Each row of the table belongs to one of 14 point defects in crystals that contain tin and shows its maximum shift of a host atom, outward shift of the neighbours, density of states near the Fermi level and defect formation energy, as VASP 6.6.1 calculates them with r2SCAN.

| crystal | crystal structure | defect | max. shift of a host atom (Å) | mean outward shift of neighbours (Å) | DOS within 0.4 eV of the Fermi level (states/eV per atom) | defect formation energy (eV) |
|---|---|---|---|---|---|---|
| Si5GeSn2 | R3m | Sn vacancy (site 1 of 2), cell of 31 atoms | 2.81 | −0.8 | 0.112 | 1.74 |
| GeSn | P-3m1 | Ge vacancy (next to 1 Ge and 3 Sn), cell of 31 atoms | 0.57 | −0.2 | 0.164 | 1.84 |
| Si3GeSn2 | P3m1 | Sn vacancy (site 2 of 2), cell of 23 atoms | 0.57 | −0.5 | 0.258 | 0.09 |
| Si2GeSnC2 | I-4m2 | Si vacancy, cell of 29 atoms | 0.49 | 0.4 | 0.161 | 0.83 |
| Si4SnC | Imm2 | Si vacancy (site 2 of 4), cell of 29 atoms | 0.48 | −0.3 | 0.067 | 0.01 |
| Si7Ge3Sn2 | P3m1 | Ge vacancy (site 2 of 3), cell of 35 atoms | 0.37 | −0.2 | 0.203 | 3.74 |
| Si4GeSn3 | P-43m | Si vacancy, cell of 31 atoms | 0.29 | −0.2 | 0.193 | 2.04 |
| ZnSnAs2 | R3m | Zn-on-As antisite (next to 1 Sn and 3 Zn), cell of 28 atoms | 0.25 | 0.1 | 0.214 | 2.22 |
| CdSnTeSe | R3m | Sn vacancy, cell of 27 atoms | 0.16 | 0.0 | 0.253 | 0.42 |
| Au5Sn | R32 | Au vacancy (next to 9 Au and 3 Sn), cell of 23 atoms | 0.16 | −0.1 | 0.279 | 0.14 |
| Ge3Sn | P3m1 | Sn-on-Ge antisite (site 2 of 6), cell of 32 atoms | 0.13 | 0.1 | 0.156 | 0.23 |
| PtSn | NiAs type | Pt vacancy, cell of 31 atoms | 0.08 | −0.1 | 0.362 | 0.26 |
| InAg9AuSn | P4mm | Ag vacancy (next to 8 Ag and 4 Au), cell of 23 atoms | 0.08 | 0.0 | 0.299 | 0.77 |
| Zr2SnC | P6_3/mmc | Sn vacancy, cell of 31 atoms | 0.06 | 0.0 | 0.434 | 2.35 |

In this table, the defect formation energy and the outward shift of the neighbours show no clear relation. The defect formation energy ranges from 0.01 eV for the Si vacancy in Si4SnC to 3.74 eV for the Ge vacancy in Si7Ge3Sn2.

The defect energies refer to neutral defects, with atoms exchanged with the pure elements.